Minimum direct gap, ionisation energy and electron affinity for a set of films with (100) faces

We report the minimum direct gap, ionisation energy and electron affinity of 13 films with (100) faces, calculated at the PBE level with SIESTA. All structures had been relaxed with LDA before these calculations.

| crystal | crystal structure | film | minimum direct gap (eV) | ionisation energy (eV) | electron affinity (eV) |
|---|---|---|---|---|---|
| CsPbBr3(100) | I4/mcm | 15.9 Å | 2.1 | 5.42 | 3.31 |
| LiAgS(100) | Cmcm | 4.5 Å | 2.5 | 5.41 | 3.00 |
| B3SbAs2(100) | Imm2 | 3.5 Å | 1.5 | 5.09 | 3.99 |
| Sc2InN3(100) | C2/m | 9.5 Å | 0.2 | 3.88 | 3.71 |
| HfTiO4(100) | P-42_1m | 9.3 Å | 3.0 | 7.32 | 4.27 |
| K2NiAs2(100) | Cmcm | 6.4 Å | 0.5 | 1.24 | 0.73 |
| Ti2Ni2SiGe(100) | Pmn2_1 | 3.6 Å | 0.2 | 4.23 | 4.06 |
| Ga2O3(100) | C2/m | 5.9 Å | 2.4 | 6.94 | 4.57 |
| SiPbO4(100) | Pmn2_1 | 6.0 Å | 0.4 | 7.38 | 7.02 |
| In5SbAs2P2(100) | I-4m2 | 8.6 Å | 0.9 | 4.59 | 3.68 |
| Mg3Zn2O5(100) | C2/m | 17.1 Å | 0.2 | 3.80 | 3.64 |
| ZrTiO4(100) | P2_1 | 4.8 Å | 2.9 | 7.07 | 4.23 |
| SnPb4Se5(100) | I4/mmm | 4.3 Å | 1.4 | 4.55 | 3.15 |

With almost equal ionisation energies of 7.32 eV and 7.38 eV, HfTiO4(100) and SiPbO4(100) still differ clearly in minimum direct gap: 3.0 eV against 0.4 eV. The ionisation energy and the minimum direct gap broadly rise together: where the ionisation energy is higher, the minimum direct gap is mostly larger. Compare SiPbO4(100) and LiAgS(100): the ionisation energy is higher for SiPbO4(100) (7.38 eV against 5.41 eV), while the minimum direct gap of SiPbO4(100) is smaller (0.4 eV against 2.5 eV).